### Point defects in crystals that contain sulfur: calculated maximum gap near the Fermi level, defect formation energy and outward shift of the neighbours

Using the unnamed code, we computed the maximum gap near the Fermi level, defect formation energy and outward shift of the neighbours of 11 point defects in crystals that contain sulfur at the r2SCAN level. The results are listed in the table.

```
crystal	crystal structure	defect	max. gap near the Fermi level (eV)	defect formation energy (eV)	mean outward shift of neighbours (Å)
CsFeS2	Immm	Fe vacancy, cell of 31 atoms	0.36	4.356	0.0
MgZn5S6	Cm	S vacancy (site 1 of 6), cell of 35 atoms	2.43	4.226	-0.2
SrSO3	P2_1/m	O vacancy (site 1 of 2), cell of 29 atoms	3.28	3.708	-0.2
Mg3Cd3Te2S4	Pm	S vacancy (next to 3 Cd and 1 Mg), cell of 23 atoms	0.99	3.179	-0.2
TiS3	–	Ti vacancy, sheet, cell of 31 atoms	0.39	2.599	0.3
Na6S5O	P31m	Na vacancy (11-fold site), cell of 35 atoms	1.35	2.427	0.7
SnPS3	Pc	Sn vacancy (9-fold site), cell of 39 atoms	1.38	2.404	0.0
CuIrGeS4	Imma	Cu vacancy, cell of 27 atoms	0.93	1.206	0.0
Zn3Be2SeS4	R3m	Se-on-S antisite (site 2 of 4), cell of 40 atoms	2.72	0.602	0.1
In4SeS5	C2	S-on-Se antisite, cell of 40 atoms	0.76	-0.234	-0.1
Zn2Cd3Te3S2	R3m	S-on-Te antisite (next to 4 Cd), cell of 30 atoms	0.62	-0.868	-0.2
```

Values of the maximum gap near the Fermi level span the interval between 0.36 eV, found for the Fe vacancy in CsFeS2, and 3.28 eV, found for the O vacancy in SrSO3. No systematic correlation between the outward shift of the neighbours and the maximum gap near the Fermi level is apparent in these data.

Defect energies are reported for neutral defects, taking the pure elements as the source and sink of exchanged atoms.